## Crystals of four elements: maximum zone-centre phonon frequency without LO shift, density and minimum direct gap

For 6 crystals of four elements the table gives maximum zone-centre phonon frequency without LO shift, density and minimum direct gap. The numbers were calculated with r2SCAN+D3(BJ), run in the unnamed code. No calculation is needed for the mean atomic mass, since the formula fixes it.

| crystal | max. phonon at Γ, no LO shift (cm⁻¹) | density (g/cm³) | minimum direct gap (eV) | mean atomic mass (u) |
|---|---|---|---|---|
| CaMgC2O6 (R-3) | 1458.77 | 2.908 | 6.26 | 18 |
| CaCdC2O6 (R-3) | 1428.28 | 3.852 | 5.11 | 27 |
| H2C4SN (P2_1/c) | 3225.40 | 1.736 | 3.10 | 12 |
| H2C11OF4 (P-1) | 3225.70 | 1.987 | 2.15 | 13 |
| InGaZnO4 (R3m) | 656.36 | 6.446 | 1.80 | 45 |
| Si2GeSn3N8 (Cm) | 901.08 | 6.508 | 1.67 | 43 |

The maximum zone-centre phonon frequency without LO shift spans from InGaZnO4, at 656.36 cm⁻¹, to H2C11OF4, at 3225.70 cm⁻¹. Maximum zone-centre phonon frequency without LO shift and mean atomic mass roughly move against each other: where the maximum zone-centre phonon frequency without LO shift is higher, the mean atomic mass is mostly lower. H2C11OF4 breaks this: its maximum zone-centre phonon frequency without LO shift is higher than that of H2C4SN, 3225.70 cm⁻¹ against 3225.40 cm⁻¹, yet its mean atomic mass is higher, 13 u against 12 u.